# Band gap, electron affinity and ionisation energy computed for sheets that contain sulfur

Here are 14 sheets that contain sulfur. For each I give the band gap, electron affinity and ionisation energy as I calculated them at the LDA level with CP2K. Before these calculations I had relaxed the crystal structures with PBE+D3(BJ).

| crystal | form | band gap (eV) | electron affinity (eV) | ionisation energy (eV) |
|---|---|---|---|---|
| AgSO3F | single layer | 2.1 | 4.925 | 7.060 |
| SnS2 | 2 layers | 1.3 | 5.584 | 6.873 |
| SiSn3S8 | single layer | 1.1 | 5.706 | 6.764 |
| ZrSn2S6 | 2 layers | 0.7 | 6.028 | 6.718 |
| MoS2 | single layer | 1.8 | 4.219 | 6.029 |
| GaS | 3 layers | 1.5 | 4.325 | 5.819 |
| InS | 5 layers | 1.2 | 4.521 | 5.704 |
| Ga3SeS2 | 3 layers | 1.3 | 4.357 | 5.629 |
| As2S3 | single layer | 2.0 | 3.469 | 5.506 |
| ZnGa2S4 | single layer | 0.9 | 4.338 | 5.276 |
| Bi2Sb2Te3S3 | 2 layers | 0.4 | 4.881 | 5.267 |
| Sc2Sb2Te3S3 | 2 layers | 0.7 | 4.517 | 5.231 |
| BiSbTe2S | 2 layers | 0.5 | 4.665 | 5.160 |
| Sb4Te3S3 | 2 layers | 0.3 | 4.838 | 5.120 |

AgSO3F comes out on top in ionisation energy at 7.060 eV, while Sb4Te3S3 sits at the bottom with 5.120 eV. I see a general trend: a larger band gap usually comes with a higher ionisation energy. As2S3 and SiSn3S8 don't fit the trend. Although As2S3 has the larger band gap (2.0 eV versus 1.1 eV), its ionisation energy is lower: 5.506 eV against 6.764 eV. The 3 crystals that contain tin have a mean ionisation energy of 6.785 eV. For the others it is 5.618 eV.